### Gap between filled and empty levels, maximum shift of a host atom and outward shift of the neighbours of oxygen vacancies

The table gives calculated values of the gap between filled and empty levels, maximum shift of a host atom and outward shift of the neighbours for 9 oxygen vacancies. The calculations were done in VASP with r2SCAN.

\begin{tabular}{lrrrrr}
\hline
crystal & crystal structure & defect & gap between filled and empty levels (eV) & max. shift of a host atom (Å) & mean outward shift of neighbours (Å) \\
\hline
MgScGaO4 & Imma & O vacancy (next to 2 Ga, 1 Mg and 1 Sc), cell of 27 atoms & 2.789 & 0.69 & -0.012 \\
BaSr7Ti8O24 & Pm-3m & O vacancy (site 2 of 2), cell of 39 atoms & 0.000 & 0.15 & 0.083 \\
ZrSi3O8 & Cmmm & O vacancy (next to 3 Si), cell of 23 atoms & 1.518 & 0.16 & 0.025 \\
SiGeO4 & Cmmm & O vacancy (next to 2 Ge and 1 Si), cell of 23 atoms & 2.678 & 0.17 & -0.074 \\
Mg2Al3GaO8 & Cm & O vacancy (site 7 of 8), cell of 27 atoms & 2.914 & 0.23 & -0.133 \\
Cd2WMoO8 & P2 & O vacancy (site 4 of 4), cell of 23 atoms & 1.186 & 0.88 & 0.252 \\
Mg4HfTiO8 & P222\_1 & O vacancy (site 1 of 4), cell of 27 atoms & 1.021 & 0.11 & -0.008 \\
SrO & rock salt & O vacancy, cell of 31 atoms & 0.371 & 0.06 & 0.063 \\
HfSnO4 & I4\_1md & O vacancy (next to 2 Hf and 1 Sn), cell of 23 atoms & 2.276 & 0.68 & -0.053 \\
\hline
\end{tabular}

Looking at the outward shift of the neighbours, the two ends of the range are the O vacancy in Cd2WMoO8 with 0.252 Å and the O vacancy in Mg2Al3GaO8 with -0.133 Å. Crystals with a larger outward shift of the neighbours mostly have a smaller gap between filled and empty levels, although this is a tendency and not a strict rule. The O vacancy in Cd2WMoO8 and the O vacancy in SrO go against this tendency. The O vacancy in Cd2WMoO8 has the larger outward shift of the neighbours of the two (0.252 Å against 0.063 Å), but its gap between filled and empty levels (1.186 eV) is larger than that of the O vacancy in SrO (0.371 eV). The mean outward shift of the neighbours is -0.051 Å for the 3 crystals that contain magnesium and 0.049 Å for the others.